### Table of electron affinity, minimum direct gap and ionisation energy for films with (110) faces

The table lists 6 films with (110) faces together with their electron affinity, minimum direct gap and ionisation energy. All values were calculated with MS2 in VASP. The geometries used here come from an earlier relaxation with r2SCAN.

\begin{tabular}{lrrrrr}
\hline
crystal & crystal structure & film & electron affinity (eV) & minimum direct gap (eV) & ionisation energy (eV) \\
\hline
NbBiO4(110) & Cmc2\_1 & 7.6 Å & 4.223 & 2.9 & 6.9 \\
HgTe(110) & zinc blende & 6.9 Å & 4.163 & 0.8 & 5.0 \\
InSb(110) & zinc blende & 4.6 Å & 3.779 & 1.4 & 4.9 \\
Na2Se(110) & antifluorite & 9.7 Å & 2.224 & 2.6 & 4.7 \\
Pb2SeS(110) & P4/mmm & 6.0 Å & 2.852 & 1.7 & 4.5 \\
CaSe(110) & rock salt & 6.2 Å & 2.552 & 1.5 & 4.1 \\
\hline
\end{tabular}

We look for a trend between the minimum direct gap and the ionisation energy. This table shows none.